Crystals that contain chromium compared by formation energy, volume per atom and maximum atomic spin moment

Values of formation energy, volume per atom and maximum atomic spin moment were computed with PBE+U in VASP for 8 crystals that contain chromium. They are listed below. The mean atomic mass depends only on the formula and is therefore not a calculated result.

```
crystal	mean atomic mass (u)	formation energy (eV/atom)	volume per atom (Å³)	max. spin moment of an atom (μB)
Rb2VCrF10 (Pmc2_1)	33	-3.028	16.96	2.02
RbCrSi3O8 (P-1)	27	-2.934	14.84	2.90
K2Ta4Cr2O13 (C2/m)	53	-2.934	14.83	3.73
RbCrSbO4 (R-3)	46	-1.977	17.75	2.94
Cr2InFe3O9 (P6_3/mcm)	35	-1.924	11.32	4.24
CrAg5F8 (R-3m)	53	-1.721	17.27	2.93
K4Cr2NiO6 (C2/m)	32	-1.642	18.06	2.87
Gd2Mn9Cr3As7 (P-6)	71	-0.318	14.93	6.97
```

For most crystals in the table, a larger maximum atomic spin moment corresponds to a higher mean atomic mass. Cr2InFe3O9 has a larger maximum atomic spin moment than CrAg5F8 (4.24 μB against 2.93 μB), but its mean atomic mass is lower (35 u against 53 u). RbCrSi3O8 and CrAg5F8 differ little in maximum atomic spin moment (2.90 μB against 2.93 μB) but clearly in mean atomic mass (27 u against 53 u).